Crystals that contain sulfur: calculated formation energy, elastic constant C33 and bulk modulus

We calculated the formation energy, elastic constant C33 and bulk modulus for 16 crystals that contain sulfur and collected the results in the table below. The method was PET-OMat-S, and the program was UPET 0.3.1.

\begin{tabular}{lrrrr}
\hline
crystal & structure & formation energy (eV/atom) & C33 (GPa) & bulk modulus (GPa) \\
\hline
Y2Se2S & P-6m2 & -1.733 & 136.31 & 56 \\
Ba2CeWS6 & P4/mmm & -1.367 & 131.96 & 61 \\
LiAlS2 & R3m & -1.156 & 51.53 & 38 \\
Sr2CdMoS6 & I4/m & -0.970 & 90.12 & 58 \\
Mg3Hg3SeS5 & P3m1 & -0.754 & 83.65 & 51 \\
Zn6TeS5 & P3m1 & -0.719 & 126.21 & 59 \\
AlCd2AgS4 & I-42m & -0.711 & 69.57 & 57 \\
MgSn2Se2S & P-3m1 & -0.672 & 82.84 & 56 \\
Pb5TeSe2S2 & R-3m & -0.520 & 63.79 & 46 \\
Cd2HgSeS2 & P3m1 & -0.459 & 81.40 & 49 \\
Zn2SnS3 & P-3m1 & -0.434 & 120.37 & 68 \\
GaCo3SnS2 & R-3m & -0.371 & 210.34 & 108 \\
CdCuS2 & R3m & -0.324 & 102.53 & 62 \\
Ni2SeS & R3m & -0.311 & 169.83 & 110 \\
InCo3PbS2 & R-3m & -0.275 & 168.51 & 80 \\
Hg8Se3S5 & P3m1 & -0.143 & 77.98 & 45 \\
\hline
\end{tabular}

Looking down the bulk modulus column, we found the largest value for Ni2SeS (110 GPa) and the smallest for LiAlS2 (38 GPa). When we sorted the crystals by elastic constant C33, the bulk modulus mostly rose along with it: where the elastic constant C33 was higher, the bulk modulus was usually higher too. Not all crystals followed this. Compared with CdCuS2, Y2Se2S had a higher elastic constant C33, 136.31 GPa against 102.53 GPa, and still a lower bulk modulus, 56 GPa against 62 GPa. It was also useful to average by group. For the 3 crystals that contain tin, the mean bulk modulus came to 77 GPa, compared with 59 GPa for the remaining crystals.